Net spin moment per atom and density of states near the Fermi level of crystals that contain cobalt

The table lists the net spin moment per atom and density of states near the Fermi level of 9 crystals that contain cobalt. All values were calculated with PBE+rVV10L in VASP. The crystal structures had been relaxed beforehand with a different method, PBEsol.

```
crystal,structure,net moment per atom (μB),DOS within 0.2 eV of the Fermi level (states/eV per atom)
In2Co3Pd3Bi2,Pmm2,0.26,0.73
K3CoF6,Fm-3m,0.40,0.75
In2Co3Pd3Sb2,Pmm2,0.25,0.74
Co2Rh,P-3m1,1.15,1.05
BaCoO3,P6_3/mmc,0.20,0.48
FeCo,Cmmm,2.15,0.86
Ta2CoRu,P4/mmm,0.37,0.99
MnCo6Pt,P4/mmm,1.27,1.58
Co2Ni2PdPt,P3m1,0.91,1.18
```

Where the density of states near the Fermi level is higher, the net spin moment per atom is usually larger too. Co2Ni2PdPt and FeCo form an exception. Co2Ni2PdPt has the higher density of states near the Fermi level of the two, with 1.18 states/eV per atom against 0.86 states/eV per atom. Its net spin moment per atom, however, is smaller, with 0.91 μB against 2.15 μB. MnCo6Pt has the highest density of states near the Fermi level in the table, at 1.58 states/eV per atom. BaCoO3 has the lowest, at 0.48 states/eV per atom.